Below are the layer spacing, energy above the bulk and density of states near the Fermi level for 15 sheets that contain tellurium. All values come from LDA calculations that I ran in CP2K 2026.2.

```json
[
  {"crystal": "SiTe2", "form": "5 layers", "layer spacing (Å)": 6.63, "energy above the bulk (J/m²)": 0.203, "DOS within 0.2 eV of the Fermi level (states/eV per atom)": 0.447},
  {"crystal": "SiSnTe2S2", "form": "3 layers", "layer spacing (Å)": 6.25, "energy above the bulk (J/m²)": 0.226, "DOS within 0.2 eV of the Fermi level (states/eV per atom)": 0.340},
  {"crystal": "ZrTiTe2N", "form": "2 layers", "layer spacing (Å)": 9.96, "energy above the bulk (J/m²)": 0.228, "DOS within 0.2 eV of the Fermi level (states/eV per atom)": 0.389},
  {"crystal": "MoTe2", "form": "2 layers", "layer spacing (Å)": 6.94, "energy above the bulk (J/m²)": 0.253, "DOS within 0.2 eV of the Fermi level (states/eV per atom)": 0.248},
  {"crystal": "GaSb3Te2Se4", "form": "2 layers", "layer spacing (Å)": 9.34, "energy above the bulk (J/m²)": 0.275, "DOS within 0.2 eV of the Fermi level (states/eV per atom)": 0.100},
  {"crystal": "Ti2Te2C", "form": "2 layers", "layer spacing (Å)": 6.44, "energy above the bulk (J/m²)": 0.278, "DOS within 0.2 eV of the Fermi level (states/eV per atom)": 0.960},
  {"crystal": "TiTeSe", "form": "3 layers", "layer spacing (Å)": 6.26, "energy above the bulk (J/m²)": 0.278, "DOS within 0.2 eV of the Fermi level (states/eV per atom)": 0.399},
  {"crystal": "TiCdNiTe4", "form": "2 layers", "layer spacing (Å)": 13.57, "energy above the bulk (J/m²)": 0.283, "DOS within 0.2 eV of the Fermi level (states/eV per atom)": 0.746},
  {"crystal": "ZrTe2", "form": "2 layers", "layer spacing (Å)": 6.61, "energy above the bulk (J/m²)": 0.313, "DOS within 0.2 eV of the Fermi level (states/eV per atom)": 0.293},
  {"crystal": "TiTe2", "form": "2 layers", "layer spacing (Å)": 6.49, "energy above the bulk (J/m²)": 0.339, "DOS within 0.2 eV of the Fermi level (states/eV per atom)": 0.445},
  {"crystal": "TiVMo2Te8", "form": "2 layers", "layer spacing (Å)": 13.17, "energy above the bulk (J/m²)": 0.378, "DOS within 0.2 eV of the Fermi level (states/eV per atom)": 0.530},
  {"crystal": "GePbTeC", "form": "2 layers", "layer spacing (Å)": 8.93, "energy above the bulk (J/m²)": 0.396, "DOS within 0.2 eV of the Fermi level (states/eV per atom)": 0.215},
  {"crystal": "Ni2SbTe2", "form": "3 layers", "layer spacing (Å)": 7.73, "energy above the bulk (J/m²)": 0.434, "DOS within 0.2 eV of the Fermi level (states/eV per atom)": 0.499},
  {"crystal": "ZnSiGe2Te2", "form": "2 layers", "layer spacing (Å)": 10.87, "energy above the bulk (J/m²)": 0.504, "DOS within 0.2 eV of the Fermi level (states/eV per atom)": 0.271},
  {"crystal": "B2TeC", "form": "2 layers", "layer spacing (Å)": 6.25, "energy above the bulk (J/m²)": 0.558, "DOS within 0.2 eV of the Fermi level (states/eV per atom)": 0.271}
]
```

Comparing layer spacing with energy above the bulk across these crystals gives no recognisable trend. With values of 0.275 J/m² and 0.278 J/m², GaSb3Te2Se4 and TiTeSe are almost equal in energy above the bulk, yet their layer spacing differs clearly: 9.34 Å against 6.26 Å.